**Work function, density of states near the Fermi level and surface energy for a set of films with (001) faces that contain bismuth**

Below are the work function, density of states near the Fermi level and surface energy of 10 films with (001) faces that contain bismuth. All values come from PBE calculations run in VASP.

```
crystal          crystal structure    film  work function (eV)  DOS within 0.2 eV of the Fermi level (states/eV per atom)  surface energy (J/m²)
PtBiTe(001)                  P2_13  10.2 Å               4.261                                                      0.479                  0.371
In2Ni3Bi2(001)                C2/m  10.4 Å               4.173                                                      0.673                  0.681
PtBi2(001)                    Pa-3  13.7 Å               4.068                                                      0.434                  0.489
Ni3Bi4(001)                   C2/m  11.1 Å               4.064                                                      0.573                  0.391
LuBi(001)                rock salt  12.5 Å               4.048                                                      0.130                  0.464
AlCo2Bi(001)                  P2_1  15.0 Å               4.032                                                      1.450                  0.813
NiBi2(001)                    C2/m  21.8 Å               4.001                                                      0.521                  0.245
PdBiSb(001)                    P-1  12.6 Å               3.977                                                      0.510                  0.319
Fe2CuAuBi2(001)              P-4m2  22.7 Å               3.869                                                      0.983                  0.438
YBi(001)                 rock salt   9.5 Å               3.790                                                      0.143                  0.485
```

The density of states near the Fermi level is highest for AlCo2Bi(001) (1.450 states/eV per atom) and lowest for LuBi(001) (0.130 states/eV per atom). Comparing the surface energy with the density of states near the Fermi level across the table shows no clear pattern.